UPET calculations with PET-OMAD-S supplied the volume per atom and bulk modulus of the 11 crystals of two elements tabulated below.

```
crystal    structure  volume per atom (Å³)  bulk modulus (GPa)
BaZn       CsCl type                  31.9                  23
SrAg          P4/mmm                  28.4                  31
SrSi2       I4_1/amd                  22.0                  55
SrZn5         P6/mmm                  17.8                  63
Si11Sn            Cm                  21.0                  82
TiAl3         I4/mmm                  15.6                 100
InN         wurtzite                  15.5                 129
AgAu6           C2/m                  16.9                 150
LiPt5         P6/mmm                  17.2                 191
NbMo4           R-3m                  16.2                 224
V2W      cubic Laves                  13.7                 230
```

In most cases, a crystal whose volume per atom is larger has a lower bulk modulus. LiPt5 runs against this tendency: its volume per atom of 17.2 Å³ is larger than that of TiAl3 (15.6 Å³), yet its bulk modulus, 191 GPa, is higher than the 100 GPa of TiAl3. Likewise, NbMo4 has a larger volume per atom than InN (16.2 Å³ compared with 15.5 Å³), while its bulk modulus is higher, at 224 GPa against 129 GPa. A mean bulk modulus of 50 GPa holds for the 3 crystals that contain strontium. For the remaining crystals it is 141 GPa.